What follows is a table of density and mean nearest-neighbour distance for 12 crystals of space group Pm, computed with PBEsol in Quantum ESPRESSO 7.5. The column for mean atomic mass doesn't depend on the calculations at all, only on the formula.

```
crystal	density (g/cm³)	mean atomic mass (u)	mean nearest-neighbour distance (Å)
Pd3Pt5Si8	10.70	95.0	2.423
Ni3Ag3Sn2	9.97	92.1	2.586
Si2Pb9C5	9.39	123.8	2.227
CdHg3Te2Se2	7.39	140.9	2.694
Zr3TiN2	6.54	58.3	2.175
Ti4Ni4Si3Ge	6.22	48.6	2.385
ZrTiNb2Si4	5.87	54.7	2.508
Ga2In2SbAs3	5.53	89.5	2.520
Al3Ga3In2N8	5.47	39.5	1.937
MgZn2CdO4	5.36	41.4	1.991
YAlGa2N4	5.14	38.9	1.943
Sr6Ca5La3	3.12	81.6	3.863
```

In general, a larger mean nearest-neighbour distance comes with a higher mean atomic mass in this table. Sr6Ca5La3 goes against this: its mean nearest-neighbour distance is larger than that of Si2Pb9C5 (3.863 Å against 2.227 Å), yet its mean atomic mass is lower, 81.6 u against 123.8 u. There is also a mismatch between Ti4Ni4Si3Ge and Zr3TiN2. With 2.385 Å, Ti4Ni4Si3Ge has a larger mean nearest-neighbour distance than Zr3TiN2 at 2.175 Å, and still the mean atomic mass of Ti4Ni4Si3Ge, 48.6 u, is lower than the 58.3 u found for Zr3TiN2. Similar mean nearest-neighbour distance doesn't guarantee similar mean atomic mass. For Pd3Pt5Si8 and Ti4Ni4Si3Ge, the mean nearest-neighbour distance is 2.423 Å and 2.385 Å, while the mean atomic mass is 95.0 u and 48.6 u. Of all entries, Sr6Ca5La3 shows the largest mean nearest-neighbour distance, 3.863 Å, and Al3Ga3In2N8 the smallest, 1.937 Å.